Below are the minimum direct gap, mean nearest-neighbour distance, ionisation energy and surface energy for 16 films that contain sodium. I obtained every value from PBEsol calculations run in VASP 6.6.1.

| crystal | crystal structure | film | minimum direct gap (eV) | mean nearest-neighbour distance (Å) | ionisation energy (eV) | surface energy (J/m²) |
|---|---|---|---|---|---|---|
| NaSbTe2(11-20) | R-3m | 8.7 Å | 1.08 | 2.9005 | 4.59 | 0.318 |
| NaBiSeS(11-20) | R3m | 8.2 Å | 1.82 | 2.6574 | 4.83 | 0.435 |
| Na3Cu2F5(110) | I4/mmm | 7.1 Å | 0.95 | 2.0525 | 3.25 | 0.145 |
| Na2LiN3O6(010) | Imm2 | 10.3 Å | 2.44 | 1.5212 | 5.23 | 0.193 |
| KNa2SbS4(001) | I-42m | 3.9 Å | 2.49 | 2.5851 | 6.23 | 0.202 |
| Na3Sb(0001) | P6_3/mmc | 4.7 Å | 0.60 | 3.0434 | 2.77 | 0.296 |
| NaSb(001) | P2_1/c | 16.4 Å | 0.79 | 3.0308 | 3.43 | 0.233 |
| NaBiS2(010) | Fdd2 | 11.6 Å | 0.91 | 2.6835 | 4.93 | 0.320 |
| NaBiF6(001) | Fm-3m | 13.0 Å | 2.86 | 2.0445 | 9.90 | 0.083 |
| NaInS2(11-20) | R-3m | 3.8 Å | 2.62 | 2.5449 | 5.83 | 0.342 |
| KNaF2(11-20) | R-3m | 7.0 Å | 4.89 | 2.3116 | 5.91 | 0.433 |
| NaSbO2(001) | C2/c | 8.7 Å | 1.90 | 2.0567 | 4.65 | 0.454 |
| NaLiAl2O4(010) | C2/m | 7.1 Å | 3.14 | 1.9055 | 5.31 | 1.833 |
| NaCl(110) | rock salt | 9.9 Å | 4.31 | 2.7349 | 6.20 | 0.358 |
| NaNbO3(10-11) | R-3 | 13.3 Å | 3.97 | 1.9646 | 6.53 | 0.688 |
| NaBeAs(11-20) | P6_3/mmc | 5.7 Å | 1.26 | 2.3559 | 4.52 | 0.954 |

The minimum direct gap ranges from 0.60 eV for Na3Sb(0001) to 4.89 eV for KNaF2(11-20). Broadly, a crystal with a larger minimum direct gap also has a higher ionisation energy in these results. I note an exception in KNaF2(11-20) compared with NaBiF6(001): its minimum direct gap is larger (4.89 eV versus 2.86 eV), while its ionisation energy is lower (5.91 eV versus 9.90 eV). I split the table: the mean minimum direct gap is 1.37 eV for the 5 crystals that contain antimony and 2.65 eV for the remaining ones.